**Calculated elastic constant C33, elastic constant C13 and shear modulus of crystals that contain magnesium**

The following table gives calculated elastic constant C33, elastic constant C13 and shear modulus for 11 crystals that contain magnesium. The calculations used MACE-MPA-0 as implemented in MACE 0.3.16.

| crystal | structure | C33 (GPa) | C13 (GPa) | shear modulus (GPa) |
|---|---|---|---|---|
| RbMgScN2 | P-4m2 | 66 | 8.5 | 17.5 |
| Mg2AlAgS4 | I-42m | 67 | 51.0 | 18.4 |
| MgHg4S5 | I-4m2 | 59 | 43.6 | 15.6 |
| Mg6TeSeO12 | R-3 | 214 | 79.6 | 71.0 |
| BaLi2MgAs2O8 | P-3 | 140 | 45.5 | 48.0 |
| MgZrO3 | R-3 | 208 | 76.6 | 68.8 |
| Ca2MgGe2Pb | P-4m2 | 75 | 20.0 | 6.8 |
| MgZnSe2 | R3m | 92 | 30.3 | 20.8 |
| MgZn2Cd2S5 | R3m | 106 | 36.5 | 19.9 |
| SrMgTe2 | R-3m | 71 | 25.0 | 20.3 |
| LiMgH2 | P4/mmm | 57 | 15.6 | 23.8 |

Crystals with a higher elastic constant C13 generally have a higher elastic constant C33 as well. Take MgHg4S5 and Ca2MgGe2Pb. The elastic constant C13 of MgHg4S5 is higher, 43.6 GPa against 20.0 GPa, but its elastic constant C33, 59 GPa, is lower than that of Ca2MgGe2Pb, 75 GPa. The tendency is also broken by Mg2AlAgS4 and MgZnSe2, since the higher elastic constant C13 belongs to Mg2AlAgS4 (51.0 GPa, against 30.3 GPa for MgZnSe2) while Mg2AlAgS4 has the lower elastic constant C33 (67 GPa, against 92 GPa). Whether all of these crystals can be prepared is not shown by such calculations, and several exist only in theory.